# Gallium-doped crystals that contain sulfur and their calculated distance to the site's neighbours, maximum gap near the Fermi level and change in volume per atom

This table holds calculated values of the distance to the site's neighbours, maximum gap near the Fermi level and change in volume per atom for 13 gallium-doped crystals that contain sulfur, obtained with PBEsol in the unnamed code.

```
crystal      crystal structure                      defect  mean distance to neighbours (Å)  max. gap near the Fermi level (eV)  change in volume (%)
Cd4Te3S                   Pmm2  Ga-doped, cell of 32 atoms                           2.6873                                 0.4                -0.108
MgZn5Te3S3                  Pm  Ga-doped, cell of 24 atoms                           2.5846                                 0.7                 1.614
Cu2ZnSnS4                  I-4  Ga-doped, cell of 40 atoms                           2.3125                                 0.3                 2.298
Mg2Zn4Te3S3                 Cm  Ga-doped, cell of 36 atoms                           2.5244                                 0.8                 1.094
In2S3                     R-3c  Ga-doped, cell of 30 atoms                           2.4962                                 0.4                -1.562
AlAg2BS4                   I-4  Ga-doped, cell of 40 atoms                           2.2623                                 1.9                 2.714
CdS                   wurtzite  Ga-doped, cell of 36 atoms                           2.3755                                 1.0                -0.283
Zn2SeS                    P3m1  Ga-doped, cell of 36 atoms                           2.4889                                 1.1                 1.267
Ag2GeS3                 Cmc2_1  Ga-doped, cell of 36 atoms                           2.2920                                 0.4                -0.394
Zn4SeS3                  P-43m  Ga-doped, cell of 32 atoms                           2.4672                                 1.4                 1.316
MgCu2SiS4               Pmn2_1  Ga-doped, cell of 32 atoms                           2.2672                                 1.7                 1.065
Zn2CdHgS4                 P3m1  Ga-doped, cell of 32 atoms                           2.3931                                 0.4                 1.349
BeAg2SiS4                  I-4  Ga-doped, cell of 40 atoms                           2.2731                                 2.1                 0.659
```

The change in volume per atom ranges from -1.562 % for Ga-doped In2S3 to 2.714 % for Ga-doped AlAg2BS4. In this table, the change in volume per atom does not follow the distance to the site's neighbours in any clear way.